# Films that contain nickel: surface energy, density of states near the Fermi level and work function

11 films that contain nickel are listed below with their surface energy, density of states near the Fermi level and work function. All values were calculated with PBE in SIESTA.

```
crystal	crystal structure	film	surface energy (J/m²)	DOS within 0.2 eV of the Fermi level (states/eV per atom)	work function (eV)
FeCo2Ni2(110)	I4/mmm	7.0 Å	2.700	1.2	4.164
NiCuRu2(11-20)	R-3m	5.2 Å	2.605	1.8	4.160
FeNiPt(100)	Imm2	5.4 Å	2.322	1.1	4.290
Zr2NiPt(010)	P2_1/m	8.4 Å	2.021	0.9	3.379
Ni2SiGe(010)	Pmc2_1	17.3 Å	2.019	0.4	4.116
Ni3Si2Ge(001)	Pmmn	14.3 Å	1.497	0.2	3.721
NiPd2RuGe2(100)	P4/nmm	3.6 Å	1.438	1.0	4.532
Ni2AuSn(110)	Heusler	8.8 Å	1.187	0.7	4.606
NiSi2(111)	fluorite	12.6 Å	1.083	0.3	4.478
CoNiTe4(10-10)	P-3m1	13.3 Å	0.639	0.6	4.726
NiAsSe(001)	P2_13	8.8 Å	0.524	0.5	4.786
```

In most cases, the work function is smaller where the surface energy is higher. FeCo2Ni2(110) runs against this: its surface energy is higher than that of Zr2NiPt(010) (2.700 J/m² against 2.021 J/m²), yet its work function is larger (4.164 eV against 3.379 eV).